Mean nearest-neighbour distance and density for a set of crystals that contain gallium

The mean nearest-neighbour distance and density in the following table were computed in the chgnet package with CHGNet 0.3.0, for 17 crystals that contain gallium. The mean atomic mass needs no calculation of this kind, since it follows from the formula of each crystal.

| crystal | mean nearest-neighbour distance (Å) | mean atomic mass (u) | density (g/cm³) |
|---|---|---|---|
| V2GaN (P6_3/mmc) | 2.178 | 46.40 | 6.561 |
| GaIn3N4 (Pm) | 2.074 | 58.78 | 6.553 |
| LiGa2Ni (Heusler) | 2.567 | 51.27 | 6.537 |
| GaIn3N4 (P3m1) | 2.095 | 58.78 | 6.516 |
| Ga3InO6 (R3) | 1.972 | 42.00 | 6.469 |
| AlGaIn4N6 (P3) | 2.024 | 53.34 | 6.214 |
| ScAlGaInO6 (R3) | 1.981 | 35.25 | 5.372 |
| Ga3Sb2As (P3m1) | 2.586 | 87.94 | 5.277 |
| GaSb (R-3m) | 2.597 | 95.74 | 5.271 |
| AlGa2N3 (P3m1) | 1.931 | 34.74 | 5.089 |
| ScAlGaN3 (I4mm) | 2.028 | 30.61 | 5.054 |
| Al2GaIn2As5 (R3m) | 2.519 | 72.79 | 4.682 |
| GaIn3P4 (P-43m) | 2.460 | 67.26 | 4.558 |
| AlGaIn2P4 (P-42m) | 2.425 | 56.28 | 4.058 |
| GaP (wurtzite) | 2.381 | 50.35 | 4.016 |
| Ga2S3 (Cc) | 2.268 | 47.13 | 3.445 |
| Al2GaB3P3N3 (P31m) | 1.794 | 24.25 | 3.325 |

The smallest mean nearest-neighbour distance belongs to Al2GaB3P3N3, at 1.794 Å. The largest belongs to GaSb, at 2.597 Å. Looking down the columns, the crystals with the higher mean atomic mass usually also have the larger mean nearest-neighbour distance. GaIn3N4 (Pm) and GaP go against this. The mean atomic mass of GaIn3N4 (Pm) is higher (58.78 u against 50.35 u), but its mean nearest-neighbour distance is smaller than that of GaP (2.074 Å against 2.381 Å).